The 12 films with (010) faces in the table below were treated with PBEsol in VASP, and their calculated surface energy, density of states near the Fermi level and mean nearest-neighbour distance are listed.

```
crystal         crystal structure    film  surface energy (J/m²)  DOS within 0.2 eV of the Fermi level (states/eV per atom)  mean nearest-neighbour distance (Å)
Ta2NbN3(010)                 Imm2   9.0 Å                   3.46                                                      0.515                               2.0304
Si4GeC(010)                  Imm2   3.7 Å                   1.06                                                      0.378                               2.2030
WP2(010)                   Cmc2_1  22.3 Å                   1.70                                                      0.290                               2.2698
ZnAsS(010)                   Pnma   5.5 Å                   0.47                                                      0.366                               2.3269
CoNiGe2(010)               Pmn2_1   5.3 Å                   2.34                                                      1.017                               2.3503
AuSe(010)                    C2/m   3.8 Å                   0.63                                                      0.216                               2.4203
Al3CoNiCu(010)               Amm2   8.2 Å                   1.68                                                      0.486                               2.4426
TiSi2(010)                   Fddd  12.3 Å                   2.19                                                      0.506                               2.5038
TiPtGe2(010)               Pmc2_1  12.9 Å                   1.53                                                      0.727                               2.5229
TaWSi(010)                   Ima2  12.0 Å                   3.25                                                      0.735                               2.5335
TiAl2(010)                   Cmmm   6.0 Å                   1.75                                                      0.433                               2.7188
MgSb2(010)                 P2_1/m   6.1 Å                   0.51                                                      0.350                               2.8738
```

Ta2NbN3(010) shows the highest surface energy (3.46 J/m²) and ZnAsS(010) the lowest (0.47 J/m²). A higher density of states near the Fermi level is, on the whole, accompanied by a higher surface energy. The comparison of Si4GeC(010) with WP2(010) runs counter to this trend. Although Si4GeC(010) has the higher density of states near the Fermi level of the two (0.378 states/eV per atom against 0.290 states/eV per atom), its surface energy is lower (1.06 J/m² against 1.70 J/m²).